This section reports the mean nearest-neighbour distance, bulk modulus, Poisson's ratio and shear modulus of 15 crystals of space group P4mm. The values were computed at the PBEsol level using the unnamed plane-wave code.

| crystal | mean nearest-neighbour distance (Å) | bulk modulus (GPa) | Poisson's ratio | shear modulus (GPa) |
|---|---|---|---|---|
| AlCu2Ag | 2.537 | 135 | 0.3748 | 36.8 |
| TiCoAg2 | 2.588 | 136 | 0.3725 | 38.0 |
| Ga2CoNi | 2.471 | 188 | 0.3627 | 56.7 |
| Al3NiCuPt | 2.542 | 165 | 0.3497 | 55.2 |
| TiTaRhRu | 2.637 | 244 | 0.3399 | 87.6 |
| CoCu2Mo | 2.485 | 207 | 0.3180 | 85.9 |
| TiAlCuRh | 2.574 | 169 | 0.3179 | 70.2 |
| ZrTaNb2N4 | 2.200 | 318 | 0.3157 | 133.7 |
| TiNbAlW | 2.737 | 171 | 0.3062 | 76.0 |
| TiTaAlW | 2.739 | 176 | 0.3022 | 80.4 |
| TaAlCoRh | 2.534 | 226 | 0.2997 | 104.5 |
| TiTaAlMo | 2.729 | 169 | 0.2982 | 78.8 |
| Al3CoNiRu | 2.493 | 192 | 0.2563 | 111.6 |
| W2SO5 | 1.873 | 49 | 0.1928 | 38.1 |
| W2Si3Ge | 2.596 | 221 | 0.1728 | 184.9 |

The mean nearest-neighbour distance ranges from 1.873 Å for W2SO5 to 2.739 Å for TiTaAlW. In this table, the bulk modulus and the mean nearest-neighbour distance show no clear relation.